Calculated values of ionisation energy, minimum direct gap and electron affinity are reported here for 10 films with (100) faces. They were obtained with VASP at the r2SCAN level. The structures employed here were taken from earlier relaxations performed with PBE.

```
crystal         crystal structure    film  ionisation energy (eV)  minimum direct gap (eV)  electron affinity (eV)
In3SbAsP(100)                Imm2  11.1 Å                    4.88                    0.699                     4.2
Sn4PbSe5(100)              I4/mmm   8.6 Å                    4.74                    1.055                     3.7
Bi2Se3(100)                  Pnma  11.7 Å                    5.61                    1.352                     4.3
CdSnO3(100)                  C2/m   5.8 Å                    7.30                    1.438                     5.9
In2Se3(100)                  Imm2  10.4 Å                    5.92                    1.481                     4.5
Sr2MgWO6(100)                I4/m  11.3 Å                    5.56                    2.329                     3.2
TaNbO5(100)                Pmn2_1   9.6 Å                    6.52                    2.575                     4.0
Ga2O3(100)                   C2/m   6.1 Å                    7.42                    2.652                     4.8
SnCO4(100)                    I-4   9.7 Å                    8.76                    2.694                     6.2
ZrHfTi2O8(100)              I-4m2   3.4 Å                    7.36                    3.728                     3.7
```

The minimum direct gap ranges from 0.699 eV for In3SbAsP(100) to 3.728 eV for ZrHfTi2O8(100). On the whole, the ionisation energy tends to be higher where the minimum direct gap is larger. A comparison of Sr2MgWO6(100) and CdSnO3(100) runs against this tendency. Sr2MgWO6(100) has the larger minimum direct gap of the two (2.329 eV against 1.438 eV), while its ionisation energy (5.56 eV) is lower than that of CdSnO3(100) (7.30 eV). The mean minimum direct gap is 2.569 eV for the 6 crystals that contain oxygen and 1.147 eV for those that do not.